This table holds basal-plane Drude plasma energy, density and mean nearest-neighbour distance for 12 crystals of two elements, all calculated in VASP at the r2SCAN level.

```
crystal,structure,basal-plane Drude plasma energy (eV),density (g/cm³),mean nearest-neighbour distance (Å)
Y2B,R-3m,2.89,3.9,2.595
Ca2N,R-3m,3.37,2.2,2.426
TaGe,P6_3/mmc,4.13,9.7,2.544
ReB2,P6_3/mmc,4.56,12.6,1.958
Al3W2,I4/mmm,4.65,9.7,2.641
TaPt2,I4/mmm,4.80,19.5,2.743
AuPt,P4/mmm,7.26,19.9,2.829
AlNi,P4/mmm,7.42,6.1,2.479
NiTc,P4/mmm,7.71,10.6,2.537
MgAu,P4/nmm,8.07,10.0,2.737
LiCu,P4/mmm,8.19,4.7,2.521
TaP2,P6/mmm,9.14,9.2,2.537
```

At the top of the basal-plane Drude plasma energy range is TaP2 with 9.14 eV. At the bottom is Y2B with 2.89 eV. No clear link between basal-plane Drude plasma energy and density appears in these data.